## Hydrogen-doped crystals and their change in volume per atom, distance to the site's neighbours and maximum gap near the Fermi level

This table covers 12 hydrogen-doped crystals. For each, it gives the change in volume per atom, distance to the site's neighbours and maximum gap near the Fermi level. We calculated them with PBEsol in the unnamed code.

| crystal | crystal structure | defect | change in volume (%) | mean distance to neighbours (Å) | max. gap near the Fermi level (eV) |
|---|---|---|---|---|---|
| SiO2 | P3_221 | H-doped, cell of 27 atoms | 4.16 | 1.8606 | 3.03 |
| SnO2 | Pbcn | H-doped, cell of 24 atoms | 2.17 | 2.1721 | 1.80 |
| SrSiO3 | C2/c | H-doped, cell of 30 atoms | 1.85 | 1.5189 | 4.68 |
| In2O3 | Ia-3 | H-doped, cell of 40 atoms | 0.99 | 2.3075 | 1.52 |
| MgAl2O4 | Cmcm | H-doped, cell of 70 atoms | 0.67 | 2.0128 | 4.18 |
| Ca2SnO4 | Pbam | H-doped, cell of 56 atoms | 0.57 | 2.0093 | 2.90 |
| LiNbO3 | R-3 | H-doped, cell of 40 atoms | 0.24 | 2.2107 | 2.88 |
| Y2O3 | Ia-3 | H-doped, cell of 40 atoms | 0.18 | 2.3440 | 3.49 |
| BaZrO3 | cubic perovskite | H-doped, cell of 40 atoms | 0.05 | 2.1662 | 3.24 |
| Y2Si2O7 | P2_1/m | H-doped, cell of 44 atoms | -0.31 | 1.7600 | 3.38 |
| HfTiN2F2 | Pm | H-doped, cell of 24 atoms | -0.44 | 2.2151 | 1.97 |
| BaTiO3 | R3m | H-doped, cell of 35 atoms | -0.96 | 2.1575 | 1.96 |

There is no clear trend between the distance to the site's neighbours and the change in volume per atom among these crystals.